# Calculated effective electron mass and minimum direct gap of crystals that contain sodium

For 9 crystals that contain sodium, the effective electron mass and minimum direct gap were calculated with r2SCAN, using Quantum ESPRESSO. The results are given in the table below. Before these calculations, the structures were relaxed with PBEsol. The mean atomic mass is given by the formula of each crystal and does not come from the calculations.

| crystal | structure | electron mass (mₑ) | minimum direct gap (eV) | mean atomic mass (u) |
|---|---|---|---|---|
| NaAg3I4 | P-43m | 0.24 | 2.247 | 106.8 |
| NaSrP | P-62m | 0.27 | 1.762 | 47.2 |
| NaI | rock salt | 0.28 | 4.528 | 74.9 |
| NaCaP | P-62m | 0.31 | 1.738 | 31.3 |
| BaNaP | P-62m | 0.39 | 1.211 | 63.8 |
| NaAgF2 | P4/mmm | 0.47 | 2.569 | 42.2 |
| NaHO | P2_1/m | 0.49 | 3.693 | 13.3 |
| NaMgF3 | Pnma | 0.55 | 7.974 | 20.9 |
| Na2TaNbO6 | R3 | 0.62 | 2.960 | 41.6 |

The effective electron mass is largest for Na2TaNbO6, at 0.62 mₑ, and smallest for NaAg3I4, at 0.24 mₑ. In most cases, the crystals with a larger effective electron mass are those with a lower mean atomic mass. One exception concerns NaAgF2 and NaCaP. The effective electron mass is larger for NaAgF2 (0.47 mₑ) than for NaCaP (0.31 mₑ), while the mean atomic mass of NaAgF2, at 42.2 u, is higher than that of NaCaP, at 31.3 u. A further exception is Na2TaNbO6. Its effective electron mass of 0.62 mₑ is larger than the 0.49 mₑ of NaHO, yet its mean atomic mass, 41.6 u, is higher than that of NaHO (13.3 u). Averaged over the 3 crystals that contain phosphorus, the effective electron mass is 0.32 mₑ. For the remaining crystals the mean is 0.44 mₑ.